## Crystals of space group Cm: band gaps

For 11 crystals of space group Cm, we calculated the band gaps with mBJ in VASP, and the results are collected in the table below. Structural relaxation had been carried out beforehand with PBEsol. Only the mean atomic mass is derived from the formula, not from the calculations.

```
crystal         band gap (eV)  mean atomic mass (u)
Sc2Sn2Te4Se             0.590                101.86
Al3In3Sb2As2P2          1.228                 73.39
MnZnTe2                 1.381                 93.88
Sc2GaB3N6               1.714                 23.01
MnZnSe2                 1.855                 69.56
MnZnS2                  1.966                 46.11
In2Cd3GeO8              2.146                 54.82
ZnCdSi2O6               2.973                 33.00
MgSnO3                  3.566                 38.20
ZrSiN2O                 3.881                 32.66
Y2HfSiO7                6.840                 45.13
```

At 6.840 eV, the band gap of Y2HfSiO7 is the largest in the table. That of Sc2Sn2Te4Se, 0.590 eV, is the smallest. With few exceptions, the mean atomic mass is lower where the band gap is larger. Exceptions do occur. Y2HfSiO7 has a larger band gap than Sc2GaB3N6 (6.840 eV against 1.714 eV), yet its mean atomic mass is higher (45.13 u against 23.01 u).